# Calculated bulk modulus and elastic constant C44 of crystals with the rock-salt structure

This table gives calculated values of the bulk modulus and elastic constant C44 for 6 crystals with the rock-salt structure. The calculations were carried out with PBEsol+D3(BJ) in SIESTA.

```
crystal	bulk modulus (GPa)	C44 (GPa)
MgO	166	155
SrO	102	58
MgS	83	55
MgSe	72	44
NaCl	30	12
NaBr	27	10
```

The highest bulk modulus in the table belongs to MgO (166 GPa), while NaBr has the lowest (27 GPa). Every crystal occupies the same position whether the list is ordered by bulk modulus or by elastic constant C44.

A clear trend appears in the series MgO 166 GPa, MgS 83 GPa, MgSe 72 GPa. Here a single element moves down its group, and the bulk modulus becomes smaller each time. Grouping the table shows a difference in bulk modulus: a mean of 107 GPa for the 3 crystals that contain magnesium, and 53 GPa for the rest.